**Calculated band gaps of crystals that contain cadmium**

For 8 crystals that contain cadmium, the table reports band gaps as obtained from calculations with PBEsol. These calculations were carried out in GPAW. The atomic positions and cell shapes had been optimised with LDA in advance. Mean atomic masses are fixed by the composition. They do not depend on the calculations.

| crystal | structure | band gap (eV) | mean atomic mass (u) |
|---|---|---|---|
| CdTe | zinc blende | 0.74 | 120.00 |
| CsCd4As3 | P4/mmm | 0.16 | 100.91 |
| In2Cd3GeO8 | Cm | 0.28 | 54.82 |
| ZnCdO2 | P-4m2 | 0.00 | 52.45 |
| Ga2Cd3SnO8 | Cm | 0.48 | 51.67 |
| CdCu2O4 | I4_1/amd | 0.39 | 43.36 |
| CdCu2O4 | R3m | 0.00 | 43.36 |
| Mg6ZnCdO8 | Cmmm | 1.92 | 28.23 |

The band gap varies without a clear dependence on the mean atomic mass.

Compared with measured values, band gaps from PBEsol are usually too small.